This page gathers distance to the site's neighbours and change in volume per atom for 15 point defects in crystals that contain indium. None of these numbers are measured. They come from CHGNet 0.3.0+D3(BJ) calculations run in the chgnet package.

| crystal | crystal structure | defect | mean distance to neighbours (Å) | change in volume (%) |
|---|---|---|---|---|
| Sc2Al2InN5 | C2/m | Si-doped, cell of 30 atoms | 2.475 | 6.48 |
| Ga2In2GeO8 | Cm | Hg-doped, cell of 26 atoms | 2.357 | 2.42 |
| GaInN2 | P-4m2 | Sn-doped, cell of 32 atoms | 2.089 | 2.00 |
| GaIn3Se4 | P3m1 | Sn-doped, cell of 32 atoms | 2.755 | 1.35 |
| Ga3InSe3S | P3m1 | Pb-doped, cell of 32 atoms | 2.811 | 1.30 |
| LiInO2 | P4/nmm | 12.5% Mn, +1.5% biaxial strain in the (001) plane | 2.030 | 0.81 |
| Al2GaInSb2As2 | Pm | Sn-doped, +1.2% biaxial strain in the (001) plane, cell of 32 atoms | 2.757 | 0.66 |
| AlInO3 | R3m | 8.33% N | 1.916 | 0.50 |
| Al7InN8 | P3m1 | 3.12% C | 1.934 | 0.35 |
| GaIn3As4 | P-43m | Ge-doped, cell of 32 atoms | 2.466 | 0.12 |
| Ga3InS4 | P3m1 | Al-doped, cell of 32 atoms | 2.370 | −0.02 |
| GaIn2P3 | Imm2 | Mg-doped, cell of 30 atoms | 2.485 | −0.30 |
| Ga5InAs6 | Cm | 10% Fe | 2.237 | −0.90 |
| In2AsP | P-4m2 | C-doped, cell of 32 atoms | 2.184 | −2.73 |
| InSe | R3m | 25% Ir | 2.479 | −8.48 |

- Among these crystals, Si-doped Sc2Al2InN5 has the largest change in volume per atom (6.48 %) and InSe with 25% Ir the smallest (−8.48 %).
- In this table there is no clear relation between change in volume per atom and distance to the site's neighbours.
- Averaged over the 3 crystals that contain nitrogen, the change in volume per atom is 2.94 %, compared with −0.44 % for the rest.